The following table contains volume per atom and density for 16 crystals that contain bismuth. The values were calculated with the unnamed plane-wave code at the PBE level. Unlike the other values, the mean atomic mass follows from the chemical formula.

```
crystal             volume per atom (Å³)  mean atomic mass (u)  density (g/cm³)
BiC (rock salt)                    16.93                 110.5             10.8
AuBi (zinc blende)                 33.65                 203.0             10.0
BBi (CsCl type)                    19.00                 109.9              9.6
Bi2Cl (I4/mmm)                     30.50                 151.1              8.2
Bi2Te (P4_2/nmc)                   37.41                 181.9              8.1
TaBiS3 (R-3c)                      21.10                  97.2              7.7
Cd2BiO2 (P4/mmm)                   21.56                  93.2              7.2
GaBiSe3 (P6_3/mmc)                 24.54                 103.1              7.0
B2BiP (P-4m2)                      15.75                  65.4              6.9
Si2Bi2Te (P-3m1)                   30.35                 120.3              6.6
Be3Bi2 (P6/mmm)                    23.25                  89.0              6.4
BiVO4 (I4_1/amd)                   14.77                  54.0              6.1
Si3Bi (P6/mmm)                     21.75                  73.3              5.6
BiSbS4 (P6/mmm)                    27.07                  76.5              4.7
Sr2Si4Bi (P4/mmm)                  27.68                  70.9              4.3
Bi3H8 (P4mm)                       22.99                  57.7              4.2
```

Among the crystals listed, BiC has the highest density, at 10.8 g/cm³, and Bi3H8 the lowest, at 4.2 g/cm³. Crystals with a higher mean atomic mass tend to have a higher density as well. An exception is formed by Si2Bi2Te and TaBiS3: the mean atomic mass of Si2Bi2Te (120.3 u) is higher than that of TaBiS3 (97.2 u), yet its density (6.6 g/cm³) is lower than that of TaBiS3 (7.7 g/cm³). Density is given by the mean atomic mass divided by the volume per atom. For Si2Bi2Te, the heavier atoms are more than offset by a volume per atom of 30.35 Å³, against 21.10 Å³ for TaBiS3, so Si2Bi2Te is less dense than TaBiS3. A further exception is given by Bi2Te and BiC. The mean atomic mass of Bi2Te (181.9 u) is higher than that of BiC (110.5 u), yet the density of Bi2Te (8.1 g/cm³) is lower than that of BiC (10.8 g/cm³). The lower density of Bi2Te compared with BiC, despite the heavier atoms of Bi2Te, results from its larger volume per atom, 37.41 Å³ against 16.93 Å³. Density being the mean atomic mass over the volume per atom, this difference in volume accounts for the result. A mean density of 5.5 g/cm³ is found for the 3 crystals that contain silicon, compared with 7.5 g/cm³ for the remainder.